### Table of formation energy, minimum direct gap and mean nearest-neighbour distance for crystals of space group Cmmm

VASP 6.6.1 was used with PBEsol to calculate the formation energy, minimum direct gap and mean nearest-neighbour distance of the 11 crystals of space group Cmmm tabulated below. Mean atomic masses are included for reference and are derived from the formulae, not from the calculations.

```
crystal     formation energy (eV/atom)  minimum direct gap (eV)  mean atomic mass (u)  mean nearest-neighbour distance (Å)
Mg2AlTlI8                        -0.90                     1.01                   108                               2.8642
AgPF4                            -1.45                     1.94                    36                               2.0031
SiSn2PbO8                        -1.74                     0.18                    50                               1.9276
TiGe2SnO8                        -2.08                     1.91                    37                               1.9219
Sr3HfPb2O9                       -2.30                     0.78                    67                               2.2013
Ca3ZnO4                          -2.60                     2.96                    31                               2.2954
Ba3ZrSn2O9                       -2.72                     2.51                    59                               2.2328
MgNb2O6                          -2.79                     2.30                    34                               1.9443
La2TaAlO7                        -2.85                     0.67                    54                               2.1138
Zr3SiO8                          -3.22                     2.46                    36                               1.9241
Ca3ZnF8                          -3.49                     5.56                    28                               2.1271
```

In most cases, the entries with a larger minimum direct gap are those with a lower mean atomic mass. Mg2AlTlI8 and SiSn2PbO8 go against this tendency. The minimum direct gap of Mg2AlTlI8 is larger (1.01 eV compared with 0.18 eV), but its mean atomic mass, at 108 u, is higher than the 50 u of SiSn2PbO8.

A further case is Ba3ZrSn2O9, whose minimum direct gap (2.51 eV) is larger than that of AgPF4 (1.94 eV) but whose mean atomic mass (59 u) is higher than that of AgPF4 (36 u). The values of minimum direct gap span from 0.18 eV (SiSn2PbO8) up to 5.56 eV (Ca3ZnF8).